The following table gives the minimum direct gaps of 7 crystals that contain nitrogen, as calculated with PBE0 in the unnamed code. The atomic positions and cell shapes were taken from an earlier relaxation with r2SCAN. Unlike the other columns, the mean atomic mass was derived from the formula of each crystal rather than calculated.

| crystal | structure | minimum direct gap (eV) | mean atomic mass (u) |
|---|---|---|---|
| In5AsP3N | Imm2 | 1.099 | 75.6 |
| GaInN2 | P3m1 | 2.091 | 53.1 |
| Ga5AsP3N | Imm2 | 1.932 | 53.0 |
| YSc2InN4 | I4/mmm | 2.442 | 43.7 |
| YSc2Ga2N5 | Imm2 | 2.804 | 38.8 |
| Sc3GaN4 | P4/mmm | 1.963 | 32.6 |
| GaAlN2 | P-4m2 | 4.776 | 31.2 |

The minimum direct gap and the mean atomic mass tended to move in opposite directions: where the minimum direct gap was larger, the mean atomic mass was usually lower. An exception to this tendency was YSc2InN4: its minimum direct gap was larger than that of Sc3GaN4 (2.442 eV against 1.963 eV), yet its mean atomic mass was higher (43.7 u against 32.6 u).

For the rest of the table the mean minimum direct gap was 2.869 eV, whereas for the 3 crystals that contain indium it was 1.877 eV. Of the crystals in the table, GaAlN2 had the largest minimum direct gap, at 4.776 eV, and In5AsP3N the smallest, at 1.099 eV. With values of minimum direct gap of 1.932 eV and 1.963 eV, Ga5AsP3N and Sc3GaN4 were almost alike in this respect, yet their mean atomic mass was clearly different: 53.0 u for Ga5AsP3N and 32.6 u for Sc3GaN4.